# Calculated band gap and formation energy for crystals that contain titanium

We have now calculated the band gap and formation energy for 11 crystals that contain titanium, using BLYP in SIESTA 5.4.2, and the results are collected in the table. The mean atomic mass is given by the formula of each crystal and is not an output of the calculations. These calculations don't settle whether each crystal can be made. A few of them exist only on paper so far.

```
crystal            structure  band gap (eV)  mean atomic mass (u)  formation energy (eV/atom)
MgTi2O5                 Cmcm          2.742                 25.00                     -3.2525
TiHClO                  Pmm2          0.000                 25.08                     -1.4044
ZrTiO4                 P-4m2          2.346                 33.85                     -3.3342
Ti2TaVO8                Immm          0.000                 37.97                     -3.1308
Sr2TiSnO6             P4/mmm          1.974                 43.78                     -2.7886
HfTiO4                 P-4m2          2.332                 48.39                     -3.3612
Ba2ZrTiO6              Fm-3m          2.220                 50.97                     -3.5227
TiAl2Ag                  R3m          0.000                 52.43                     -0.0702
Hf3TiO8                 Amm2          2.640                 59.28                     -3.5943
PbTiO3      cubic perovskite          1.747                 60.61                     -2.4663
Ti3TaNbRu5                Pm          0.000                 92.28                     -0.5967
```

The formation energy ranges from -3.5943 eV/atom for Hf3TiO8 up to -0.0702 eV/atom for TiAl2Ag. Where the band gap is larger, the formation energy is usually lower. A case that breaks the pattern is MgTi2O5 next to Ba2ZrTiO6. Its band gap is larger, 2.742 eV compared with 2.220 eV, and still its formation energy is higher, -3.2525 eV/atom compared with -3.5227 eV/atom.